Computed formation energy, band gap, mean nearest-neighbour distance and density: crystals that contain cadmium

Below are formation energy, band gap, mean nearest-neighbour distance and density of 15 crystals that contain cadmium. All values were calculated with PW91 in SIESTA 5.4.2.

| crystal | formation energy (eV/atom) | band gap (eV) | mean nearest-neighbour distance (Å) | density (g/cm³) |
|---|---|---|---|---|
| V2Cd2O7 (C2/m) | -2.155 | 2.4 | 1.82 | 4.59 |
| Sr3CdFe2O6 (C2/m) | -2.064 | 0.0 | 2.14 | 5.56 |
| MgGa3InCdO8 (R3m) | -1.933 | 1.7 | 2.06 | 5.74 |
| CsCdBr3 (cubic perovskite) | -1.467 | 0.5 | 3.05 | 4.52 |
| ZnCdO2 (P4/mmm) | -1.208 | 0.0 | 2.29 | 7.24 |
| CdSn3O4 (Cm) | -1.060 | 0.4 | 2.23 | 6.28 |
| MgCd2S3 (P3m1) | -1.033 | 1.7 | 2.51 | 3.85 |
| MgCd2Se3 (P3m1) | -0.847 | 1.1 | 2.63 | 4.73 |
| Zn3Cd2TeS4 (R3m) | -0.632 | 0.0 | 2.46 | 4.60 |
| In2CdSe4 (Aem2) | -0.593 | 0.7 | 2.64 | 5.25 |
| CdZnS2 (P-3m1) | -0.567 | 0.8 | 2.63 | 5.29 |
| Cd8Se5S3 (C2/m) | -0.552 | 0.0 | 2.79 | 6.40 |
| LuCdGe (P6_3mc) | -0.354 | 0.0 | 2.88 | 9.24 |
| Mg2CdSb2 (P-3m1) | -0.208 | 0.0 | 2.94 | 4.84 |
| CdCuAg (Imma) | 0.035 | 0.0 | 2.72 | 9.13 |

CsCdBr3 has the largest mean nearest-neighbour distance in the table, 3.05 Å, and V2Cd2O7 the smallest, 1.82 Å. A larger mean nearest-neighbour distance is mostly found in crystals whose formation energy is higher. The trend fails for CdZnS2 against CsCdBr3. Formation energy: -0.567 eV/atom and -1.467 eV/atom. Mean nearest-neighbour distance: 2.63 Å and 3.05 Å. So CdZnS2 has the higher formation energy, yet its mean nearest-neighbour distance is smaller.